Computed density and minimum direct gap for crystals that contain chlorine

Listed below are 10 crystals that contain chlorine together with their density and minimum direct gap. These values were obtained from calculations with PW91 performed in GPAW 26.7.0.

```
crystal    structure  density (g/cm³)  minimum direct gap (eV)
SnClF         P4/nmm             4.78                    2.858
BaClF         P4/nmm             4.44                    5.450
SrClF         P4/nmm             3.89                    5.952
Sr2H2BrCl       P4mm             3.84                    4.083
Cs2PbCl6       Fm-3m             3.62                    1.438
Cs2HfCl6       Fm-3m             3.55                    4.202
Cs2SnCl6       Fm-3m             3.24                    2.660
Cs2GeCl6       Fm-3m             3.12                    2.153
CaPdCl6          R-3             2.95                    1.184
Sr2P2CCl2       C2/m             2.76                    1.718
```

The density ranged from 2.76 g/cm³ for Sr2P2CCl2 to 4.78 g/cm³ for SnClF. On the whole, the density increased with the minimum direct gap, so that crystals with a larger minimum direct gap mostly had a higher density.

A comparison of SrClF and SnClF gave a contrary result: SrClF had a larger minimum direct gap (5.952 eV, against 2.858 eV for SnClF), but its density was lower (3.89 g/cm³, against 4.78 g/cm³). For the rest of the table the mean density was 3.30 g/cm³, whereas for the 3 crystals that contain fluorine it was 4.37 g/cm³. In the series Cs2GeCl6 3.12 g/cm³, Cs2SnCl6 3.24 g/cm³, Cs2PbCl6 3.62 g/cm³, where a single element was replaced by the next one down its group, the density rose at each step.